Results for crystals of space group Cm: minimum direct gaps

We calculated minimum direct gaps for 13 crystals of space group Cm. The method was LDA and the program was GPAW 26.7.0. The results are collected in the table below. The crystal structures were relaxed beforehand with rVV10, a different method from the one used for these values. One column needs no calculation at all. The mean atomic mass comes straight from the chemical formula.

| crystal | minimum direct gap (eV) | mean atomic mass (u) |
|---|---|---|
| GeSn3O4 | 1.624 | 61.59 |
| WMoTe4 | 0.959 | 131.70 |
| AlB2PN2 | 1.426 | 17.93 |
| ZnSiSe3 | 0.330 | 66.08 |
| Ge7SnS8 | 1.225 | 55.23 |
| Ge7SnSe8 | 0.814 | 78.68 |
| MoTeS | 1.118 | 85.20 |
| Ge4NClF4 | 2.463 | 41.60 |
| GaB2PN2 | 1.480 | 25.06 |
| InB2PN2 | 1.343 | 32.57 |
| Ge7SnO8 | 1.413 | 47.19 |
| PtSn2Se3S3 | 0.832 | 85.07 |
| Ge7SnTe8 | 0.536 | 102.99 |

Most crystals with a higher mean atomic mass have a smaller minimum direct gap. This is a tendency, not a strict rule. GeSn3O4 and InB2PN2 go against this tendency. GeSn3O4 has the higher mean atomic mass of the two (61.59 u and 32.57 u), but its minimum direct gap of 1.624 eV is larger than that of InB2PN2, which is 1.343 eV.

Likewise, compare WMoTe4 with ZnSiSe3. The mean atomic mass is higher for WMoTe4, at 131.70 u rather than 66.08 u. The minimum direct gap does not follow this order. It is larger for WMoTe4, 0.959 eV against 0.330 eV. Consider the series AlB2PN2 1.426 eV, GaB2PN2 1.480 eV, InB2PN2 1.343 eV. Only one element changes, moving down a group, but the minimum direct gap neither rises nor falls all the way.